### Calculated minimum direct gaps for crystals of space group P-4m2

The following table holds calculated values of the minimum direct gaps for 18 crystals of space group P-4m2. The calculations were done with HSE06@PBE in GPAW 26.7.0. The crystal structures had been relaxed with LDA before these calculations were made. No calculation was needed for the mean atomic mass, since it follows from the formula.

| crystal | minimum direct gap (eV) | mean atomic mass (u) |
|---|---|---|
| YNbO4 | 4.239 | 41.0 |
| ZrSiO4 | 4.131 | 30.6 |
| TaAlO4 | 5.099 | 45.3 |
| Zr3HfO8 | 6.234 | 48.3 |
| ZrHf3O8 | 6.464 | 62.9 |
| YTaO4 | 4.822 | 55.6 |
| CdZnS2 | 2.643 | 60.5 |
| InAlSb2 | 1.343 | 96.3 |
| ZrHfSe4 | 1.173 | 97.6 |
| Zr3HfS8 | 1.860 | 59.1 |
| GaAlN2 | 4.367 | 31.2 |
| LuNbO4 | 4.581 | 55.3 |
| ZrHfS4 | 1.847 | 66.3 |
| Si3Sn | 0.961 | 50.7 |
| Al2SbAs | 1.449 | 62.7 |
| ZrHfO4 | 6.446 | 55.6 |
| LuTaO4 | 5.204 | 70.0 |
| CaZnO2 | 3.773 | 34.4 |

When the crystals are compared by mean atomic mass and by minimum direct gap, no clear connection between the two is found. Averaged over the 10 crystals that contain oxygen, the minimum direct gap comes to 5.099 eV. The other crystals give a mean of 1.955 eV.